## Degrees of spin polarisation near the Fermi level across crystals of space group I4/mmm

Below are calculated values of the degrees of spin polarisation near the Fermi level for 17 crystals of space group I4/mmm. The method throughout was PBE, run in GPAW. The geometries used here come from an earlier relaxation with PBEsol. Unlike the other columns, the mean atomic mass is not a computed quantity but follows from the formula.

| crystal | mean atomic mass (u) | degree of spin polarisation (%) |
|---|---|---|
| Ce2SbO2 | 86.8 | 93.5 |
| Ce2AsO2 | 77.4 | 91.2 |
| Ba2CuI2Cl4 | 81.5 | 3.5 |
| SrCo2P2 | 53.5 | 29.9 |
| Ni2Cu | 60.3 | 70.5 |
| Ce2BiO2 | 104.2 | 90.4 |
| CaFe2Sb2 | 79.1 | 35.2 |
| CeGa2Ni2 | 79.4 | 24.7 |
| CsMn2P2 | 60.9 | 64.4 |
| CoCu2 | 62.0 | 60.4 |
| Ni2Au | 104.8 | 67.1 |
| Nb2Cr2C3 | 46.5 | 38.3 |
| Co2NiCu | 60.0 | 71.4 |
| Sr2RhO4 | 48.9 | 39.1 |
| Co2NiPt | 92.9 | 68.4 |
| Mn3Sn | 70.9 | 67.7 |
| Cs2CuO2 | 72.3 | 99.2 |

Degree of spin polarisation near the Fermi level runs from 3.5 % for Ba2CuI2Cl4 up to 99.2 % for Cs2CuO2. Mean atomic mass and degree of spin polarisation near the Fermi level do not appear to be connected in any clear way across these crystals. Replacing one element by its heavier neighbour in the same group does not shift the degree of spin polarisation near the Fermi level consistently one way, as Ce2AsO2 91.2 %, Ce2SbO2 93.5 %, Ce2BiO2 90.4 % shows.